## Computed volume per atom, formation energy and density of crystals that contain indium

The volume per atom, formation energy and density in the following table are calculated values. They were obtained with PBEsol in SIESTA for 8 crystals that contain indium.

| crystal | volume per atom (Å³) | formation energy (eV/atom) | density (g/cm³) |
|---|---|---|---|
| InAgSnO4 (Pmc2_1) | 13.18 | -1.2123 | 7.30 |
| GaIn3Se4 (I-42m) | 25.96 | -0.4844 | 5.84 |
| AlGaIn2AsN3 (Cm) | 15.65 | -0.3716 | 5.88 |
| In3CuTe2S3 (P-62m) | 33.58 | -0.1253 | 4.17 |
| AlIn5Sb4As2 (P3m1) | 31.99 | -0.1183 | 5.35 |
| AlIn5Sb4P2 (P3m1) | 30.95 | -0.0892 | 5.14 |
| In2SbP (R-3m) | 24.24 | -0.0163 | 6.55 |
| Al2GaIn4BSb8 (Cm) | 30.49 | 0.0521 | 5.34 |

Crystals with a higher density tend to have a smaller volume per atom. AlIn5Sb4As2 and AlIn5Sb4P2 go against this tendency. The density is 5.35 g/cm³ for AlIn5Sb4As2 and 5.14 g/cm³ for AlIn5Sb4P2, so it is higher for AlIn5Sb4As2, but the volume per atom of AlIn5Sb4As2 is larger: 31.99 Å³ compared with 30.95 Å³.

Although the atoms of AlIn5Sb4As2 take up more room than those of AlIn5Sb4P2, they are heavier on average (103.16 u against 95.84 u). Since density is mean atomic mass over volume per atom, this explains why AlIn5Sb4As2 has the higher density. The density ranges from 4.17 g/cm³ for In3CuTe2S3 to 7.30 g/cm³ for InAgSnO4. A close density does not mean a close volume per atom. For GaIn3Se4, the density is 5.84 g/cm³ and the volume per atom 25.96 Å³, for AlGaIn2AsN3 the density is 5.88 g/cm³ and the volume per atom 15.65 Å³. Calculations of this kind do not tell us whether all of these crystals can be made. Some of them exist only on paper.